**The minimum direct gaps of crystals of three elements**

For 10 crystals of three elements, the minimum direct gaps were calculated with LDA, using PySCF. The results are collected in the table that follows. The crystal structures used here had previously been relaxed with r2SCAN. Unlike the other columns, the mean atomic mass was not calculated but derived from each formula.

| crystal | structure | minimum direct gap (eV) | mean atomic mass (u) |
|---|---|---|---|
| InAlSb2 | R3m | 0.25 | 96 |
| HfTi3O8 | Cmmm | 1.17 | 38 |
| Ge2TeSe | Cm | 0.68 | 88 |
| B3Sb2As | Imm2 | 1.33 | 58 |
| TiGaAu | half-Heusler | 0.88 | 105 |
| IrSbTe | P2_13 | 1.23 | 147 |
| Cs2HI | P4/mbm | 2.28 | 98 |
| TaSbO5 | Pmc2_1 | 0.83 | 55 |
| ZrGe5Pb4 | I-4 | 0.22 | 128 |
| HfSn3O8 | Cmmm | 0.79 | 55 |

The mean atomic mass does not appear to follow the minimum direct gap in any recognisable way here. The minimum direct gap ranges from 0.22 eV for ZrGe5Pb4 to 2.28 eV for Cs2HI.